We begin with a table of 11 point defects in crystals that contain tin and their distance to the site's neighbours and change in volume per atom. The values come from calculations with PBEsol, carried out in GPAW 26.7.0.

| crystal | crystal structure | defect | mean distance to neighbours (Å) | change in volume (%) |
|---|---|---|---|---|
| BaSrCa2Sn2 | Pmn2_1 | Y-doped, cell of 24 atoms | 3.113 | -0.7 |
| Ge2SnTe2Se | P3m1 | As-doped, cell of 24 atoms | 2.833 | -1.7 |
| PtSn | NiAs type | 25% Ag | 2.827 | 2.8 |
| Ge3Sn | R3m | Bi-doped, cell of 28 atoms | 2.822 | 3.1 |
| SiSn | P-6m2 | 25% Pb | 2.696 | 2.2 |
| ZnCdCu4Sn2S8 | P-42m | Bi-doped, cell of 32 atoms | 2.621 | 1.4 |
| Si4GeSn3 | P3m1 | 16.7% In | 2.589 | -0.2 |
| Si3Sn | Pmma | 12.5% Ga | 2.555 | -1.4 |
| Si3Ge3Sn2 | P3m1 | 16.7% As | 2.468 | 1.5 |
| Si5Sn | Fmm2 | Ge-doped, cell of 36 atoms | 2.425 | 0.4 |
| SnGeSiC | P3m1 | 11.1% B, −3% biaxial strain in the (0001) plane | 1.974 | 0.5 |

Of all the crystals listed, Bi-doped Ge3Sn has the largest change in volume per atom, at 3.1 %. The smallest change in volume per atom belongs to As-doped Ge2SnTe2Se, at -1.7 %. The distance to the site's neighbours and the change in volume per atom seem to vary independently of each other in this table.